The following table gives the calculated lattice parameter a and longitudinal speed of sound for each of 7 crystals of space group Fm-3m that contain tungsten. All values were obtained with EAM in LAMMPS.

| crystal | a (Å) | longitudinal speed of sound (km/s) |
|---|---|---|
| Fe3W | 5.81 | 5.642 |
| FeW3 | 6.20 | 4.984 |
| WMo3 | 6.32 | 6.188 |
| W3Mo | 6.34 | 5.373 |
| TaW3 | 6.39 | 4.918 |
| Ta3W | 6.52 | 4.344 |
| Pd7W | 7.87 | 4.174 |

The highest longitudinal speed of sound in the table belongs to WMo3 (6.188 km/s), the lowest to Pd7W (4.174 km/s). A larger lattice parameter a is generally accompanied by a lower longitudinal speed of sound in this table. One exception is WMo3. Its lattice parameter a of 6.32 Å exceeds the 5.81 Å of Fe3W, while its longitudinal speed of sound, at 6.188 km/s, is higher than that of Fe3W, at 5.642 km/s. With lattice parameters a of 6.32 Å and 6.39 Å, WMo3 and TaW3 are almost alike in this respect, yet the longitudinal speed of sound is 6.188 km/s for the one and 4.918 km/s for the other.